## Calculated mean nearest-neighbour distance and net spin moment per atom of films with (100) faces

For 8 films with (100) faces, the mean nearest-neighbour distance and net spin moment per atom were calculated with PBE, using the unnamed code. The results are given in the table below.

| crystal | crystal structure | film | mean nearest-neighbour distance (Å) | net moment per atom (μB) |
|---|---|---|---|---|
| TiVO4(100) | I-4m2 | 3.8 Å | 1.81 | 0.141 |
| MnFeGe4(100) | I422 | 8.9 Å | 2.43 | 0.525 |
| VMnO4(100) | Pmn2_1 | 4.3 Å | 1.75 | 0.667 |
| MgCoO2(100) | Pmn2_1 | 9.8 Å | 1.92 | 0.750 |
| Mn2AlSb(100) | P2_1 | 14.8 Å | 2.56 | 1.234 |
| Co4NiRh2(100) | Imm2 | 6.5 Å | 2.44 | 1.272 |
| Fe3C(100) | – | 8 Å, Fe at the surface | 1.96 | 1.560 |
| GdCuAs2(100) | P4/nmm | 7.9 Å | 2.57 | 1.744 |

The mean nearest-neighbour distance ranges from 1.75 Å for VMnO4(100) to 2.57 Å for GdCuAs2(100). The net spin moment per atom broadly follows the mean nearest-neighbour distance: where the mean nearest-neighbour distance is larger, the net spin moment per atom is mostly larger too. An exception is found in MnFeGe4(100) and MgCoO2(100): although the mean nearest-neighbour distance of MnFeGe4(100) is larger (2.43 Å against 1.92 Å), its net spin moment per atom is smaller than that of MgCoO2(100) (0.525 μB against 0.750 μB). Although the mean nearest-neighbour distance of MnFeGe4(100) (2.43 Å) is close to that of Co4NiRh2(100) (2.44 Å), their net spin moment per atom differs clearly: 0.525 μB against 1.272 μB.